Shear modulus and bulk modulus for a set of crystals of space group P4/nmm

We calculate the shear modulus and bulk modulus of 6 crystals of space group P4/nmm with rev-vdW-DF2, using VASP 6.6.1, and collect the values in the table below. Unlike the other values, the mean atomic mass follows from the formula and requires no calculation.

| crystal | shear modulus (GPa) | mean atomic mass (u) | bulk modulus (GPa) |
|---|---|---|---|
| MgCdO2 | 65.35 | 42.18 | 141 |
| NiO | 33.73 | 37.35 | 101 |
| SnPbO2 | 18.16 | 89.48 | 33 |
| SnO | 24.39 | 67.35 | 39 |
| PbO | 16.63 | 111.60 | 36 |
| CsLiSe | 13.19 | 72.94 | 22 |

MgCdO2 has the highest shear modulus in the table, 65.35 GPa, and CsLiSe has the lowest, 13.19 GPa. The table shows a general tendency for the shear modulus to increase along with the bulk modulus, although not in every case. Compared with SnPbO2, PbO has a higher bulk modulus, 36 GPa against 33 GPa, but a shear modulus that is lower, 16.63 GPa against 18.16 GPa.